This table gathers calculated values of volume per atom, band gap, maximum zone-centre phonon frequency without LO shift and minimum optical phonon frequency for 9 crystals with the spinel structure. The calculations used r2SCAN and were run in the unnamed plane-wave code.

```json
[
  {"crystal": "Mg2SnO4", "volume per atom (Å³)": 11.25, "band gap (eV)": 2.728, "max. phonon at Γ, no LO shift (cm⁻¹)": 725, "min. optical phonon at Γ (cm⁻¹)": 153},
  {"crystal": "AlPt2O4", "volume per atom (Å³)": 11.55, "band gap (eV)": 0.000, "max. phonon at Γ, no LO shift (cm⁻¹)": 628, "min. optical phonon at Γ (cm⁻¹)": -433},
  {"crystal": "MgAl2O4", "volume per atom (Å³)": 9.44, "band gap (eV)": 6.195, "max. phonon at Γ, no LO shift (cm⁻¹)": 770, "min. optical phonon at Γ (cm⁻¹)": 266},
  {"crystal": "CaIn2O4", "volume per atom (Å³)": 14.27, "band gap (eV)": 2.643, "max. phonon at Γ, no LO shift (cm⁻¹)": 598, "min. optical phonon at Γ (cm⁻¹)": 94},
  {"crystal": "In2CdO4", "volume per atom (Å³)": 13.91, "band gap (eV)": 1.568, "max. phonon at Γ, no LO shift (cm⁻¹)": 602, "min. optical phonon at Γ (cm⁻¹)": 87},
  {"crystal": "Sc2ZnO4", "volume per atom (Å³)": 11.87, "band gap (eV)": 3.662, "max. phonon at Γ, no LO shift (cm⁻¹)": 634, "min. optical phonon at Γ (cm⁻¹)": 115},
  {"crystal": "MnIn2O4", "volume per atom (Å³)": 13.15, "band gap (eV)": 0.982, "max. phonon at Γ, no LO shift (cm⁻¹)": 582, "min. optical phonon at Γ (cm⁻¹)": 84},
  {"crystal": "Ga2CdO4", "volume per atom (Å³)": 11.41, "band gap (eV)": 2.370, "max. phonon at Γ, no LO shift (cm⁻¹)": 721, "min. optical phonon at Γ (cm⁻¹)": 134},
  {"crystal": "Co2CuS4", "volume per atom (Å³)": 14.96, "band gap (eV)": 0.000, "max. phonon at Γ, no LO shift (cm⁻¹)": 411, "min. optical phonon at Γ (cm⁻¹)": 140}
]
```

Among these crystals, Co2CuS4 has the largest volume per atom (14.96 Å³) and MgAl2O4 the smallest (9.44 Å³). As a general tendency, the maximum zone-centre phonon frequency without LO shift is lower in crystals whose volume per atom is larger. Compare CaIn2O4 and MnIn2O4: the volume per atom is larger for CaIn2O4 (14.27 Å³ against 13.15 Å³), while the maximum zone-centre phonon frequency without LO shift of CaIn2O4 is higher (598 cm⁻¹ against 582 cm⁻¹). Negative entries in the table of phonon frequencies stand for imaginary frequencies. Where they occur, the structure is not stable in the form considered.